The following entries cover 7 point defects in crystals that contain germanium. Their maximum atomic spin moment, maximum gap near the Fermi level, maximum shift of a host atom and outward shift of the neighbours are calculated values, obtained with PBE in Quantum ESPRESSO.

```
crystal,crystal structure,defect,max. spin moment of an atom (μB),max. gap near the Fermi level (eV),max. shift of a host atom (Å),mean outward shift of neighbours (Å)
Si5GeN8,Pm,"Si vacancy (site 3 of 5), cell of 27 atoms",0.622,3.0,0.19,0.11
HfGeO4,Cmmm,"Ge vacancy, cell of 23 atoms",0.836,2.6,0.65,0.29
LiNbGeO5,Pnma,"Li-on-Nb antisite, cell of 32 atoms",1.099,2.6,0.42,0.00
GeO2,I4_1/amd,"Ge vacancy, cell of 29 atoms",0.567,1.8,0.38,0.17
Si3Ge3N8,Cc,"N vacancy (site 4 of 8), cell of 27 atoms",0.080,1.4,0.16,-0.07
GeSn3O8,Immm,"Sn vacancy (site 1 of 2), cell of 23 atoms",0.649,0.4,0.41,0.11
Ca2Ge,I4/mmm,"Ca vacancy, +1.5% biaxial strain in the (001) plane, cell of 23 atoms",0.193,0.4,0.20,0.11
```

There is a general tendency for the maximum atomic spin moment to be larger in crystals with a larger maximum shift of a host atom. One exception is the Ge vacancy in HfGeO4: its maximum shift of a host atom of 0.65 Å is larger than the 0.42 Å of the Li-on-Nb antisite in LiNbGeO5, but its maximum atomic spin moment, 0.836 μB, is smaller than that of the Li-on-Nb antisite in LiNbGeO5, 1.099 μB. No crystal in the table exceeds the maximum shift of a host atom of the Ge vacancy in HfGeO4, which is 0.65 Å, and none falls below that of the N vacancy in Si3Ge3N8, which is 0.16 Å. The 4 crystals that contain oxygen have a mean maximum shift of a host atom of 0.46 Å, against 0.18 Å for the others.